**Crystals that contain nitrogen: density of states near the Fermi level and Fermi velocity**

The table below gives the density of states near the Fermi level and Fermi velocity of 11 crystals that contain nitrogen. I calculated all values with PBE in GPAW 26.7.0.

```
crystal	structure	DOS within 0.2 eV of the Fermi level (states/eV per atom)	mean Fermi velocity (×10⁵ m/s)
TiWN2	P-3m1	0.22	4.113
ZrNbCN	R3m	0.34	6.482
TaWN2	Imm2	0.36	5.348
ZrNbN2	P-6m2	0.39	4.140
TaWN2	Pmm2	0.40	5.035
NbMoN2	Pmm2	0.41	4.385
VWN2	P-6m2	0.50	4.264
Nb2CN	Imm2	0.52	3.344
NbVN2	P3m1	0.57	2.599
TiCrCN	R3m	0.64	2.761
HfNbN2	P3m1	0.70	2.776
```

Where one crystal has a higher Fermi velocity than another, its density of states near the Fermi level is in most cases lower. TaWN2 (Pmm2) does not fit this tendency: its Fermi velocity is higher than that of TiWN2 (5.035 ×10⁵ m/s against 4.113 ×10⁵ m/s), yet its density of states near the Fermi level is higher (0.40 states/eV per atom against 0.22 states/eV per atom). The density of states near the Fermi level ranges from 0.22 states/eV per atom for TiWN2 to 0.70 states/eV per atom for HfNbN2. The mean density of states near the Fermi level is 0.37 states/eV per atom for the 4 crystals that contain tungsten and 0.51 states/eV per atom for the others.